## Calculated minimum direct gap and ionisation energy of films with (0001) faces

This table summarizes calculated values of minimum direct gap and ionisation energy for 10 films with (0001) faces. Each value comes from r2SCAN, as implemented in VASP. Structural relaxation had been carried out beforehand with PBEsol, and these structures were used without change.

| crystal | crystal structure | film | minimum direct gap (eV) | ionisation energy (eV) |
|---|---|---|---|---|
| Ba9Al2GaN9(0001) | – | 8 Å, Al at the surface | 1.03 | 2.925 |
| Ge(0001) | P6_3/mmc | 13.2 Å, H-capped | 0.53 | 4.492 |
| Sn(0001) | P6_3/mmc | 7.6 Å, H-capped | 0.43 | 4.718 |
| La2O3(0001) | P-3m1 | 18.1 Å | 4.45 | 5.677 |
| B6As(0001) | R-3m | 7.9 Å | 1.49 | 5.697 |
| In2O3(0001) | R-3c | 4.9 Å | 1.72 | 5.779 |
| Al2O3(0001) | R-3c | 4.3 Å | 4.07 | 5.806 |
| Ge15P2N18(0001) | – | 8 Å, P at the surface | 1.34 | 6.023 |
| SiO2(0001) | P3_221 | 7.3 Å | 4.24 | 8.847 |
| CO2(0001) | P3_121 | 6.1 Å | 5.93 | 9.666 |

Crystals with a larger minimum direct gap tend to have a higher ionisation energy as well. Among the departures from this tendency is La2O3(0001). Its minimum direct gap of 4.45 eV exceeds the 1.34 eV of Ge15P2N18(0001), whereas its ionisation energy (5.677 eV) is lower than the 6.023 eV found for Ge15P2N18(0001).

Among these crystals, CO2(0001) has the highest ionisation energy, at 9.666 eV, while Ba9Al2GaN9(0001) has the lowest, at 2.925 eV. Averaged over the 5 crystals that contain oxygen, the ionisation energy is 7.155 eV, while the remaining crystals average 4.771 eV.